The table below listed the formation energy, minimum direct gap and effective electron mass of 9 crystals of space group P3m1, all calculated with PBEsol in GPAW.

| crystal | formation energy (eV/atom) | minimum direct gap (eV) | electron mass (mₑ) |
|---|---|---|---|
| ZnCd7Te8 | -0.3701 | 0.7 | 0.06 |
| Y2AlInN4 | -1.0231 | 1.1 | 0.17 |
| MgZnS2 | -1.1084 | 2.4 | 0.20 |
| AlGa5As2P4 | -0.2240 | 0.9 | 0.22 |
| NaAgCl2 | -1.1313 | 1.8 | 0.37 |
| Si7SnC8 | -0.0500 | 2.4 | 0.38 |
| Si3CO8 | -2.1692 | 5.1 | 0.61 |
| NaAgB2H8 | -0.0928 | 3.4 | 0.66 |
| Sr2PH | -0.7946 | 1.5 | 1.42 |

In this set, the formation energy ranged from -2.1692 eV/atom for Si3CO8 to -0.0500 eV/atom for Si7SnC8. Comparing the columns for formation energy and minimum direct gap revealed no clear tendency in either direction.